Computed density of states near the Fermi level, change in volume per atom, distance to the site's neighbours and substitution energy across gallium-doped crystals

For 6 gallium-doped crystals I computed the density of states near the Fermi level, change in volume per atom, distance to the site's neighbours and substitution energy with PBEsol in the unnamed code, and the results are collected in the table below.

| crystal | crystal structure | defect | DOS within 0.4 eV of the Fermi level (states/eV per atom) | change in volume (%) | mean distance to neighbours (Å) | substitution energy (eV) |
|---|---|---|---|---|---|---|
| Nb3Sn | Pm-3n | Ga-doped, cell of 32 atoms | 1.2 | -0.900 | 2.8607 | 0.12 |
| Ti | hcp | Ga-doped, cell of 36 atoms | 1.2 | -0.505 | 2.8355 | -1.15 |
| Pd2Ge | P-62m | Ga-doped, cell of 27 atoms | 0.3 | 0.040 | 2.6200 | -0.18 |
| NbN | NiAs type | Ga-doped, cell of 48 atoms | 0.3 | 0.064 | 2.2563 | 3.81 |
| ThTc2Si2 | I4/mmm | Ga-doped, +1.6% biaxial strain in the (001) plane, cell of 25 atoms | 0.9 | 0.381 | 2.5097 | 1.27 |
| Co3NiSi8 | C2/m | Ga-doped, cell of 36 atoms | 0.3 | 0.678 | 2.3757 | 0.62 |

As a rough rule in this table, the substitution energy is lower for crystals whose distance to the site's neighbours is larger, although not every pair follows it. The trend breaks for Ga-doped Nb3Sn relative to Ga-doped Ti, where a larger distance to the site's neighbours (2.8607 Å rather than 2.8355 Å) comes with a substitution energy that is higher, namely 0.12 eV rather than -1.15 eV. Ga-doped NbN has the highest substitution energy in the table at 3.81 eV, while Ga-doped Ti has the lowest at -1.15 eV.

All defects here are neutral, with energies given for atoms exchanged with the pure elements.